## Nitrogen interstitials: defect formation energy and density of states near the Fermi level

The following table collects the calculated defect formation energy and density of states near the Fermi level of 15 nitrogen interstitials. The calculations were carried out in VASP 6.6.1 at the PBE level.

```json
[
  {"crystal": "Nb", "crystal structure": "bcc", "defect": "N interstitial, cell of 33 atoms", "defect formation energy (eV)": -2.559, "DOS within 0.4 eV of the Fermi level (states/eV per atom)": 1.18},
  {"crystal": "NbN", "crystal structure": "WC type", "defect": "N interstitial, cell of 37 atoms", "defect formation energy (eV)": 6.288, "DOS within 0.4 eV of the Fermi level (states/eV per atom)": 0.16},
  {"crystal": "Mo2AlC", "crystal structure": "P6_3/mmc", "defect": "N interstitial, cell of 33 atoms", "defect formation energy (eV)": -0.784, "DOS within 0.4 eV of the Fermi level (states/eV per atom)": 0.55},
  {"crystal": "Fe", "crystal structure": "bcc", "defect": "N interstitial, cell of 33 atoms", "defect formation energy (eV)": 0.289, "DOS within 0.4 eV of the Fermi level (states/eV per atom)": 0.88},
  {"crystal": "Al5CuWMo", "crystal structure": "Cmmm", "defect": "N interstitial, +1.5% biaxial strain in the (110) plane, cell of 33 atoms", "defect formation energy (eV)": 0.559, "DOS within 0.4 eV of the Fermi level (states/eV per atom)": 0.22},
  {"crystal": "HfMoN2", "crystal structure": "P-6m2", "defect": "N interstitial, cell of 37 atoms", "defect formation energy (eV)": 3.358, "DOS within 0.4 eV of the Fermi level (states/eV per atom)": 0.23},
  {"crystal": "HfTiC2", "crystal structure": "R-3m", "defect": "N interstitial, cell of 29 atoms", "defect formation energy (eV)": 3.004, "DOS within 0.4 eV of the Fermi level (states/eV per atom)": 0.21},
  {"crystal": "WSi2", "crystal structure": "I4/mmm", "defect": "N interstitial, cell of 28 atoms", "defect formation energy (eV)": 2.920, "DOS within 0.4 eV of the Fermi level (states/eV per atom)": 0.16},
  {"crystal": "ZnAg3", "crystal structure": "Cmmm", "defect": "N interstitial, cell of 33 atoms", "defect formation energy (eV)": 2.154, "DOS within 0.4 eV of the Fermi level (states/eV per atom)": 0.27},
  {"crystal": "TaW2N3", "crystal structure": "P-6m2", "defect": "N interstitial, cell of 25 atoms", "defect formation energy (eV)": 3.441, "DOS within 0.4 eV of the Fermi level (states/eV per atom)": 0.38},
  {"crystal": "Mg", "crystal structure": "hcp", "defect": "N interstitial, cell of 37 atoms", "defect formation energy (eV)": -1.149, "DOS within 0.4 eV of the Fermi level (states/eV per atom)": 0.40},
  {"crystal": "Ir3WO8", "crystal structure": "Immm", "defect": "N interstitial, cell of 25 atoms", "defect formation energy (eV)": 3.356, "DOS within 0.4 eV of the Fermi level (states/eV per atom)": 0.37},
  {"crystal": "SrPd2", "crystal structure": "cubic Laves", "defect": "N interstitial, cell of 25 atoms", "defect formation energy (eV)": 1.428, "DOS within 0.4 eV of the Fermi level (states/eV per atom)": 0.44},
  {"crystal": "Ti", "crystal structure": "fcc", "defect": "N interstitial, cell of 28 atoms", "defect formation energy (eV)": -3.826, "DOS within 0.4 eV of the Fermi level (states/eV per atom)": 1.56},
  {"crystal": "Ta5Si3", "crystal structure": "P6_3/mcm", "defect": "N interstitial, cell of 33 atoms", "defect formation energy (eV)": -3.259, "DOS within 0.4 eV of the Fermi level (states/eV per atom)": 0.48}
]
```

The defect formation energy and the density of states near the Fermi level tend to move in opposite directions across the table. A counterexample is provided by the N interstitial in TaW2N3 and the N interstitial in Al5CuWMo. The defect formation energy is 3.441 eV for the N interstitial in TaW2N3 and 0.559 eV for the N interstitial in Al5CuWMo, so that of the N interstitial in TaW2N3 is higher. The density of states near the Fermi level is 0.38 states/eV per atom for the N interstitial in TaW2N3 and 0.22 states/eV per atom for the N interstitial in Al5CuWMo, so that of the N interstitial in TaW2N3 is higher. Only neutral defects are treated, and the pure elements serve as the source and sink of the exchanged atoms.